**Computed volume per atom, entropy at 298 K and Grüneisen parameter of crystals of space group P4/mmm that contain rhodium**

Below you find the volume per atom, entropy at 298 K and Grüneisen parameter for 10 crystals of space group P4/mmm that contain rhodium. The numbers are calculated values. We used PBEsol in VASP 6.6.1.

| crystal | volume per atom (Å³) | entropy at 298 K (J/(K·mol of atoms)) | Grüneisen parameter at 300 K |
|---|---|---|---|
| Al2CuRh | 13.0 | 28.3 | 2.13 |
| NbCo2Rh | 12.5 | 28.6 | 2.03 |
| TaCo2Rh | 12.5 | 29.9 | 2.03 |
| NbRhIr2 | 14.5 | 32.0 | 2.27 |
| TaRh2Ir | 14.4 | 32.6 | 2.25 |
| CuRh | 12.6 | 33.3 | 2.17 |
| PdRh | 14.0 | 33.7 | 2.31 |
| NbRh | 15.3 | 34.6 | 2.25 |
| PtRh | 14.2 | 35.4 | 2.39 |
| Sc2AgRh | 17.7 | 37.4 | 1.99 |

Compare the volume per atom with the entropy at 298 K. On the whole, a larger volume per atom comes with a higher entropy at 298 K. NbRhIr2 and PdRh break the pattern. NbRhIr2 has the larger volume per atom, at 14.5 Å³ against 14.0 Å³. Its entropy at 298 K, 32.0 J/(K·mol of atoms), is lower than the 33.7 J/(K·mol of atoms) of PdRh.